We calculated the density of states near the Fermi level and work function of 17 films with (11-20) faces. The method was r2SCAN. The program was VASP 6.6.1. The results are collected in the table below. Before these calculations, the structures were relaxed. The method used for that step was PBEsol.

| crystal | crystal structure | film | DOS within 0.2 eV of the Fermi level (states/eV per atom) | work function (eV) |
|---|---|---|---|---|
| Nb2CS(11-20) | P6_3/mmc | 6.5 Å | 0.74 | 4.001 |
| TiNbC2(11-20) | R-3m | 7.7 Å | 0.33 | 3.800 |
| ZrTiC2(11-20) | R-3m | 9.6 Å | 0.31 | 3.430 |
| B3PN2(11-20) | P3m1 | 4.1 Å | 0.13 | 5.260 |
| CoNi(11-20) | WC type | 8.6 Å | 0.96 | 4.412 |
| YB2(11-20) | – | 12 Å, Y at the surface | 0.35 | 2.953 |
| Ge3C(11-20) | R3m | 5.4 Å | 0.42 | 4.763 |
| Al2PN(11-20) | R-3m | 4.7 Å | 0.26 | 4.821 |
| CoNiSi2Ge2(11-20) | R3m | 5.8 Å | 0.61 | 4.853 |
| SrGaCu2(11-20) | R-3m | 4.2 Å | 0.83 | 3.235 |
| AlWN2(11-20) | P3m1 | 4.5 Å | 0.22 | 3.280 |
| Re(11-20) | hcp | 4.1 Å | 1.04 | 4.441 |
| AlNi(11-20) | P3m1 | 8.2 Å | 0.70 | 4.334 |
| PtSn(11-20) | NiAs type | 6.2 Å | 0.38 | 4.672 |
| AlNiCu2(11-20) | R-3m | 7.8 Å | 0.58 | 4.455 |
| CoNiCu(11-20) | P3m1 | 6.2 Å | 0.71 | 4.413 |
| TaB2(11-20) | – | 9 Å, Ta at the surface | 0.26 | 4.713 |

The density of states near the Fermi level is highest for Re(11-20). Its value is 1.04 states/eV per atom. The density of states near the Fermi level is lowest for B3PN2(11-20). Its value is 0.13 states/eV per atom. We looked for a connection between the density of states near the Fermi level and the work function. In this table, none is clearly visible.